On the volume per atom, minimum direct gap and density of crystals that contain nitrogen

This section records the volume per atom, minimum direct gap and density calculated for 10 crystals that contain nitrogen. All values came from r2SCAN+rVV10 calculations carried out in VASP 6.6.1.

```
crystal     structure  volume per atom (Å³)  minimum direct gap (eV)  density (g/cm³)
TiBrN            Pmmn                 18.25                      0.9              4.3
H4CN2O        P-42_1m                  8.53                      5.5              1.5
Y3Sc2Ga3N8         Cm                 12.66                      1.8              5.6
B3AsN2          P-6m2                 12.29                      0.3              3.0
InH2N            P3m1                 12.78                      2.2              4.3
InBN2            Cmm2                 13.84                      0.3              4.6
YN          NiAs type                 14.88                      0.7              5.7
Sc5GaN6         P-62m                 13.01                      1.2              4.0
AlBN2            Amm2                 10.61                      3.7              2.6
PdH12N6O4        C2/m                  8.56                      0.3              2.2
```

The table showed a tendency for the density to be higher in crystals where the volume per atom was larger. This tendency did not hold for TiBrN and Y3Sc2Ga3N8. Although TiBrN had the larger volume per atom (18.25 Å³ against 12.66 Å³), its density of 4.3 g/cm³ was lower than the 5.6 g/cm³ of Y3Sc2Ga3N8. For each crystal, the mean atomic mass in u was divided by the volume per atom in Å³, and the result was multiplied by 1.6605 to express the density in g/cm³.